# Lattice parameter c and lattice parameter b of crystals of space group Pbcn

This table covers 11 crystals of space group Pbcn. For each, the lattice parameter c and lattice parameter b were computed with PET-OMAD-S. UPET 0.3.1 was used.

| crystal | c (Å) | b (Å) |
|---|---|---|
| CaCl2 | 6.8499 | 7.57 |
| W2C | 5.1868 | 6.03 |
| Mo2C | 5.1828 | 6.00 |
| SnO2 | 5.2437 | 5.75 |
| HfO2 | 5.1806 | 5.69 |
| V2C | 4.9777 | 5.68 |
| NbO2 | 5.0709 | 5.62 |
| In2O3 | 5.6153 | 5.53 |
| TiO2 | 4.8806 | 5.49 |
| MgH2 | 4.9097 | 5.39 |
| GeO2 | 4.7886 | 5.34 |

In most cases, a larger lattice parameter b goes with a larger lattice parameter c. Exceptions may occur. One exception is Mo2C compared with In2O3: Mo2C has the larger lattice parameter b of the two (6.00 Å against 5.53 Å), yet its lattice parameter c is smaller (5.1828 Å against 5.6153 Å). Of these crystals, 6 contain oxygen. Their mean lattice parameter b is 5.57 Å. For the others, it is 6.13 Å. Of all entries, the lattice parameter b of CaCl2 is largest (7.57 Å). That of GeO2 is smallest (5.34 Å).